# Table of energy above the bulk, minimum direct gap and mean nearest-neighbour distance for sheets that contain phosphorus

Below are 6 sheets that contain phosphorus with their energy above the bulk, minimum direct gap and mean nearest-neighbour distance. All values were calculated with PBE+D3(BJ) using the unnamed code.

```
crystal,form,energy above the bulk (J/m²),minimum direct gap (eV),mean nearest-neighbour distance (Å)
SiGe5AsP5,single layer,0.5,1.696,2.340
MoPBr,single layer,1.0,0.301,2.509
Cu2WP2Cl2,single layer,0.4,0.832,2.275
AsPS3,4 layers,0.4,2.010,2.169
AgBiP2Se6,single layer,0.4,1.556,2.336
GeP,3 layers,0.6,0.799,2.358
```

Where the mean nearest-neighbour distance is larger, the minimum direct gap is mostly smaller. An exception: SiGe5AsP5, with mean nearest-neighbour distance 2.340 Å, has a minimum direct gap of 1.696 eV, while Cu2WP2Cl2, with mean nearest-neighbour distance 2.275 Å, has 0.832 eV. So SiGe5AsP5 has the larger mean nearest-neighbour distance, but its minimum direct gap is larger.